### Crystals of three elements: density, mean nearest-neighbour distance and formation energy

The table lists the density, mean nearest-neighbour distance and formation energy of 9 crystals of three elements, calculated with PBEsol in VASP. The formula alone fixes the mean atomic mass, so it is not a result of the calculations.

```json
[
  {"crystal": "LiBiBr6", "structure": "R-3", "mean atomic mass (u)": 86.9, "density (g/cm³)": 5.083, "mean nearest-neighbour distance (Å)": 2.6630, "formation energy (eV/atom)": -0.72},
  {"crystal": "NbAl2Co", "structure": "P4/mmm", "mean atomic mass (u)": 51.5, "density (g/cm³)": 6.064, "mean nearest-neighbour distance (Å)": 2.7093, "formation energy (eV/atom)": -0.31},
  {"crystal": "BaCd3O4", "structure": "Pm-3m", "mean atomic mass (u)": 67.3, "density (g/cm³)": 7.423, "mean nearest-neighbour distance (Å)": 2.4695, "formation energy (eV/atom)": -1.31},
  {"crystal": "Y3ScO6", "structure": "Cmc2_1", "mean atomic mass (u)": 40.8, "density (g/cm³)": 5.116, "mean nearest-neighbour distance (Å)": 2.1202, "formation energy (eV/atom)": -3.64},
  {"crystal": "Sc4Al3N7", "structure": "Immm", "mean atomic mass (u)": 25.6, "density (g/cm³)": 4.253, "mean nearest-neighbour distance (Å)": 2.1096, "formation energy (eV/atom)": -1.71},
  {"crystal": "TaVN2", "structure": "Amm2", "mean atomic mass (u)": 65.0, "density (g/cm³)": 11.247, "mean nearest-neighbour distance (Å)": 2.1136, "formation energy (eV/atom)": -1.32},
  {"crystal": "Hf5NbC4", "structure": "P-3m1", "mean atomic mass (u)": 103.3, "density (g/cm³)": 11.808, "mean nearest-neighbour distance (Å)": 2.2131, "formation energy (eV/atom)": -0.73},
  {"crystal": "Si4Sn3Pb9", "structure": "P3m1", "mean atomic mass (u)": 145.8, "density (g/cm³)": 7.180, "mean nearest-neighbour distance (Å)": 2.7384, "formation energy (eV/atom)": 0.38},
  {"crystal": "CuPSe", "structure": "Pnma", "mean atomic mass (u)": 57.8, "density (g/cm³)": 5.057, "mean nearest-neighbour distance (Å)": 2.2291, "formation energy (eV/atom)": -0.14}
]
```

Of all entries, Si4Sn3Pb9 has the largest mean nearest-neighbour distance (2.7384 Å) and Sc4Al3N7 the smallest (2.1096 Å). A larger mean nearest-neighbour distance tends to go with a higher formation energy. LiBiBr6 and CuPSe run against this: LiBiBr6 has the larger mean nearest-neighbour distance (2.6630 Å against 2.2291 Å), yet its formation energy is lower (-0.72 eV/atom against -0.14 eV/atom). For Y3ScO6, mean nearest-neighbour distance 2.1202 Å and formation energy -3.64 eV/atom, for TaVN2, 2.1136 Å and -1.32 eV/atom: close in mean nearest-neighbour distance, clearly apart in formation energy.